**Summary of computed minimum direct gap, electron affinity and ionisation energy for films with (010) faces**

We calculated the minimum direct gap, electron affinity and ionisation energy of 17 films with (010) faces with PBE0@PBE as implemented in GPAW, and the values are collected in the table. Before the properties were calculated, each structure had been relaxed at the PBE level.

```
crystal        crystal structure                     film  minimum direct gap (eV)  electron affinity (eV)  ionisation energy (eV)
GeSnO4(010)               P2_1/c                    7.0 Å                     3.97                   5.870                     9.7
Al2GaP3(010)                Imm2                    5.8 Å                     2.10                   4.482                     6.4
Al3BP4(010)                   Cm                    5.6 Å                     2.22                   4.221                     6.4
AlGa2P2N(010)                 Cm                    5.5 Å                     2.45                   4.026                     6.3
Ga4TeSe5(010)                  –  12 Å, Te at the surface                     2.74                   3.476                     6.2
SiO2(010)                 Pna2_1                   17.8 Å                     6.47                   3.432                     9.9
Zn2SeS(010)               Pmc2_1                    6.8 Å                     3.56                   3.229                     6.8
AlGaInP3(010)                 Cm                    4.0 Å                     3.59                   2.989                     6.5
AlAgSeS(010)                  Cc                    4.2 Å                     4.72                   2.911                     7.4
Ta2O5(010)                  Cmmm                    6.6 Å                     5.39                   2.837                     7.2
TaNbO5(010)                   Cm                    5.8 Å                     5.26                   2.674                     7.8
BaSeS(010)                    Cc                    7.4 Å                     2.76                   2.080                     4.8
Mg2ZnO3(010)                Immm                    8.5 Å                     4.81                   2.028                     6.8
ZrHfO4(010)               P2_1/m                    5.4 Å                     6.30                   1.872                     8.2
MgBe3O4(010)                  Cm                    4.3 Å                     6.05                   1.537                     7.5
SrMgF4(010)               Cmc2_1                    7.4 Å                     9.21                   1.084                    10.3
Sr2HfO4(010)                Pbam                   15.5 Å                     5.02                   0.908                     5.9
```

The minimum direct gap was largest for SrMgF4(010) (9.21 eV) and smallest for Al2GaP3(010) (2.10 eV). Crystals with a larger minimum direct gap generally had a higher ionisation energy, although the trend was not strict. Compared with GeSnO4(010), Ta2O5(010) had a larger minimum direct gap (5.39 eV against 3.97 eV) but a lower ionisation energy (7.2 eV against 9.7 eV), contrary to the trend.